### Calculated formation energy and lattice parameter a of crystals of the WC type

The table lists the formation energy and lattice parameter a of 9 crystals of the WC type. All values were calculated with SCAN in VASP 6.6.1.

```json
[
  {"crystal": "AgRu", "formation energy (eV/atom)": 0.60, "a (Å)": 2.716},
  {"crystal": "CoW", "formation energy (eV/atom)": 0.36, "a (Å)": 2.671},
  {"crystal": "TaCu", "formation energy (eV/atom)": 0.26, "a (Å)": 2.740},
  {"crystal": "RuW", "formation energy (eV/atom)": 0.13, "a (Å)": 2.740},
  {"crystal": "RhW", "formation energy (eV/atom)": -0.05, "a (Å)": 2.747},
  {"crystal": "MoAs", "formation energy (eV/atom)": -0.26, "a (Å)": 3.322},
  {"crystal": "TiC", "formation energy (eV/atom)": -0.29, "a (Å)": 3.040},
  {"crystal": "TiAl", "formation energy (eV/atom)": -0.30, "a (Å)": 2.888},
  {"crystal": "WP", "formation energy (eV/atom)": -0.33, "a (Å)": 3.217}
]
```

The lattice parameter a ranges from 2.671 Å for CoW to 3.322 Å for MoAs. In most cases, a higher formation energy comes with a smaller lattice parameter a. An exception is MoAs. Its formation energy of -0.26 eV/atom is higher than the -0.30 eV/atom of TiAl. Its lattice parameter a of 3.322 Å is larger than the 2.888 Å of TiAl.